### Computed band gap and electron affinity of selected single layers

For each of 11 single layers, the table lists the band gap and electron affinity. These are computed values, obtained with r2SCAN as implemented in GPAW 26.7.0. Structural relaxation was done beforehand, with rev-vdW-DF2.

```
crystal,band gap (eV),electron affinity (eV)
BN,5.3,0.81
InI,2.6,2.48
GaSe,2.5,3.64
WS2,2.0,3.89
WSe2,1.7,3.55
WO2,1.5,5.12
CoCl2,1.4,5.28
Ge2PBr,1.4,4.25
BP,1.1,4.18
LiAgReI6,1.0,4.94
BAs,1.0,4.13
```

No crystal in the table exceeds the electron affinity of CoCl2, which is 5.28 eV, and none falls below that of BN, which is 0.81 eV. There is a tendency for the electron affinity to be smaller when the band gap is larger.

The tendency does not hold for WO2 and BAs. With 1.5 eV against 1.0 eV, WO2 has the larger band gap, but with 5.12 eV against 4.13 eV, its electron affinity is larger. If we separate the 3 crystals that contain boron from the rest, their mean electron affinity is 3.04 eV, against 4.14 eV for the rest.